**Calculated elastic constant C11, phonon-limited resistivity at 300 K and elastic constant C12 of crystals of space group P4/nmm**

The table below lists the elastic constant C11, phonon-limited resistivity at 300 K and elastic constant C12 of 14 crystals of space group P4/nmm, all calculated with PBEsol in the unnamed plane-wave code.

| crystal | C11 (GPa) | resistivity from phonons at 300 K (μΩ cm) | C12 (GPa) |
|---|---|---|---|
| YTiGa | 116.46 | 95 | 75.55 |
| ZrTiGe | 139.55 | 41 | 123.56 |
| ScTiSi | 142.20 | 47 | 107.11 |
| ZrTiSi | 184.47 | 36 | 136.99 |
| TiVSi | 195.62 | 29 | 172.74 |
| TiTaCu | 215.30 | 23 | 135.16 |
| TaSiSb | 258.62 | 28 | 99.84 |
| TiCuMo | 306.93 | 13 | 145.55 |
| TiTa2N | 321.55 | 29 | 132.81 |
| TaSiP | 330.56 | 39 | 119.14 |
| HfNbN | 341.04 | 25 | 166.85 |
| TiV2N | 365.38 | 34 | 178.75 |
| ZrHfN2 | 485.81 | 12 | 223.28 |
| TaNbC2 | 610.86 | 18 | 268.90 |

The phonon-limited resistivity at 300 K ranges from 12 μΩ cm for ZrHfN2 up to 95 μΩ cm for YTiGa. On the whole, crystals with a higher phonon-limited resistivity at 300 K have a lower elastic constant C11, although the pattern is not perfect. TiV2N goes against this. Its phonon-limited resistivity at 300 K is higher than that of TiTaCu (34 μΩ cm against 23 μΩ cm), yet its elastic constant C11 is higher (365.38 GPa against 215.30 GPa).